Electron mean free path at 300 K, lattice parameter a, Fermi velocity and electron–phonon coupling constant computed for crystals with the half-Heusler structure

This table contains calculated values of electron mean free path at 300 K, lattice parameter a, Fermi velocity and electron–phonon coupling constant for 11 crystals with the half-Heusler structure. The calculations used PBEsol and were carried out in the unnamed code.

| crystal | electron mean free path at 300 K (nm) | a (Å) | mean Fermi velocity (×10⁵ m/s) | electron–phonon coupling λ |
|---|---|---|---|---|
| AlCuRh | 6 | 5.6199 | 5.73 | 0.6 |
| MgNiSb | 14 | 6.0099 | 6.83 | 0.3 |
| ZnNiSb | 13 | 5.8543 | 8.57 | 0.3 |
| PtRhSi | 29 | 5.6013 | 9.05 | 0.2 |
| MgAgSn | 17 | 6.4472 | 9.95 | 0.3 |
| MgCuSn | 20 | 6.1549 | 9.97 | 0.3 |
| MgAuSn | 17 | 6.4227 | 10.01 | 0.3 |
| InAgAu | 9 | 6.3699 | 11.27 | 0.8 |
| LiInSn | 6 | 6.4358 | 11.31 | 0.9 |
| AlCuAg | 12 | 5.8311 | 11.46 | 0.5 |
| CuAgSn | 15 | 6.0752 | 11.74 | 0.4 |

In general, where the electron mean free path at 300 K is longer, the electron–phonon coupling constant is smaller. The tendency does not hold for CuAgSn compared with ZnNiSb. Although the electron mean free path at 300 K of CuAgSn is longer (15 nm against 13 nm), its electron–phonon coupling constant, 0.4, is larger than the 0.3 of ZnNiSb. The largest value of electron–phonon coupling constant is found for LiInSn, the smallest for PtRhSi. The two values are 0.9 and 0.2.